# Band gap, lattice parameter a and effective electron mass of crystals of space group Pmm2 that contain sulfur

For 12 crystals of space group Pmm2 that contain sulfur, the table gives the band gap, lattice parameter a and effective electron mass as obtained from PBE calculations carried out with VASP.

| crystal | band gap (eV) | a (Å) | electron mass (mₑ) |
|---|---|---|---|
| CdPb3Te3S | 0.48 | 4.9847 | 0.47 |
| Mg3CdTe3S | 1.41 | 4.4778 | 0.17 |
| ZnCd3Te2SeS | 0.45 | 4.3901 | 0.06 |
| Cd4TeS3 | 0.39 | 4.3166 | 0.08 |
| Zn3CdTe3S | 0.51 | 4.3126 | 0.08 |
| ZnCd2TeSeS | 0.44 | 4.2843 | 0.07 |
| ZnPbSeS | 0.56 | 4.1402 | 0.33 |
| Zn4TeSe2S | 0.84 | 4.0876 | 0.10 |
| Ge8Te3Se3S2 | 0.32 | 4.0809 | 0.20 |
| ZnCdSeS | 0.88 | 4.0751 | 0.10 |
| Mg2Zn2TeS3 | 1.05 | 4.0633 | 0.19 |
| Zn3HgSe2S2 | 0.58 | 4.0181 | 0.08 |

The largest effective electron mass in the table belongs to CdPb3Te3S (0.47 mₑ), the smallest to ZnCd3Te2SeS (0.06 mₑ). Between the effective electron mass and the band gap there is no clear relation in this table.